The following entries cover 8 crystals of space group P3m1. Their band gap and minimum optical phonon frequency are calculated values, obtained with r2SCAN+rVV10 in VASP. The mean atomic mass requires no calculation beyond the formula itself.

| crystal | mean atomic mass (u) | band gap (eV) | min. optical phonon at Γ (cm⁻¹) |
|---|---|---|---|
| GaIn3Se3S | 85.39 | 0.90 | 23 |
| ZrHf2Se5S | 97.24 | 0.65 | 18 |
| B2SbAs | 54.58 | 0.69 | 111 |
| MgCdHgTe3 | 120.02 | 0.68 | 21 |
| MgCdHgSe3 | 95.70 | 0.63 | 20 |
| MgCdHgS3 | 72.25 | 1.10 | 26 |
| MgSnN2 | 42.76 | 0.00 | 134 |
| SnSeS | 76.58 | 1.20 | 145 |

Crystals with a higher minimum optical phonon frequency tend to have a lower mean atomic mass, although the relation is not strict. The tendency does not hold for SnSeS and B2SbAs. With a minimum optical phonon frequency of 145 cm⁻¹, SnSeS exceeds B2SbAs (111 cm⁻¹), while its mean atomic mass of 76.58 u is higher than the 54.58 u of B2SbAs. Averaged over the 3 crystals that contain cadmium, the minimum optical phonon frequency is 22 cm⁻¹. The remaining crystals average 86 cm⁻¹. Descending a group in one element gives the series MgCdHgS3 26 cm⁻¹, MgCdHgSe3 20 cm⁻¹, MgCdHgTe3 21 cm⁻¹, yet the minimum optical phonon frequency follows no single direction.